Chlorine-doped crystals that contain sulfur: distance to the site's neighbours, maximum gap near the Fermi level and change in volume per atom

Each of the 7 chlorine-doped crystals that contain sulfur in the table was calculated with HSE06 in the unnamed code, and the table gives the resulting distance to the site's neighbours, maximum gap near the Fermi level and change in volume per atom.

| crystal | crystal structure | defect | mean distance to neighbours (Å) | max. gap near the Fermi level (eV) | change in volume (%) |
|---|---|---|---|---|---|
| Al4SeC2S | I-4 | Cl-doped, cell of 64 atoms | 2.56 | 2.200 | -0.3 |
| Mg3Pb4Se4S3 | R3m | Cl-doped, cell of 42 atoms | 3.01 | 0.511 | -0.1 |
| ScZrAgS4 | Imma | Cl-doped, cell of 28 atoms | 2.77 | 1.441 | 0.3 |
| CdHg2Se2S | Cmc2_1 | Cl-doped, cell of 36 atoms | 2.91 | 0.538 | 2.2 |
| ZnCd5Se2S4 | Cm | Cl-doped, cell of 24 atoms | 2.77 | 1.732 | 2.7 |
| Ag2HgGeTe3S | Cm | Cl-doped, cell of 32 atoms | 2.91 | 0.583 | 3.0 |
| Ag2HgSiSe2S2 | C2 | Cl-doped, cell of 32 atoms | 2.09 | 0.944 | 3.4 |

In most pairs of crystals, the one with the larger maximum gap near the Fermi level has the smaller distance to the site's neighbours. The comparison of Cl-doped ZnCd5Se2S4 with Cl-doped Ag2HgSiSe2S2 runs against the tendency: the maximum gap near the Fermi level of Cl-doped ZnCd5Se2S4 is larger (1.732 eV against 0.944 eV), whereas its distance to the site's neighbours is larger (2.77 Å against 2.09 Å). Among these crystals, Cl-doped Mg3Pb4Se4S3 has the largest distance to the site's neighbours, 3.01 Å, and Cl-doped Ag2HgSiSe2S2 has the smallest, 2.09 Å.